The table lists the mean nearest-neighbour distance and density of 13 crystals that contain nitrogen, calculated with r2SCAN in VASP 6.6.1.

| crystal | mean nearest-neighbour distance (Å) | density (g/cm³) |
|---|---|---|
| Al4PN3 (P-43m) | 1.990 | 2.988 |
| CdN2 (P6/mmm) | 1.693 | 4.381 |
| Sc3Ge2N3O4 (I-4m2) | 1.956 | 5.055 |
| GaBAsN (P3m1) | 1.806 | 5.503 |
| ZnInSiN3 (Cc) | 1.847 | 5.848 |
| Zn3WN4 (Pmn2_1) | 1.932 | 7.391 |
| HfTi3N4 (C2/m) | 2.119 | 7.778 |
| Nb7MoN8 (Pmm2) | 2.195 | 8.422 |
| Nb3Mo3CN5 (P4mm) | 2.172 | 8.457 |
| Hf3Ti2NbN6 (C2/m) | 2.179 | 10.365 |
| AlWN2 (P-6m2) | 2.122 | 10.381 |
| Ta2NbVC2N2 (P3m1) | 2.195 | 10.882 |
| Ta2W3CN4 (P-6m2) | 2.187 | 15.354 |

When we move to crystals whose density is higher, the mean nearest-neighbour distance mostly becomes larger too. Compare GaBAsN with Al4PN3: the density is 5.503 g/cm³ for GaBAsN and 2.988 g/cm³ for Al4PN3, while the mean nearest-neighbour distance is 1.806 Å and 1.990 Å. So the crystal with the higher density here has the smaller mean nearest-neighbour distance. AlWN2 and Nb7MoN8 also break the tendency: AlWN2 has the higher density, 10.381 g/cm³ against 8.422 g/cm³, but its mean nearest-neighbour distance of 2.122 Å is smaller than the 2.195 Å of Nb7MoN8.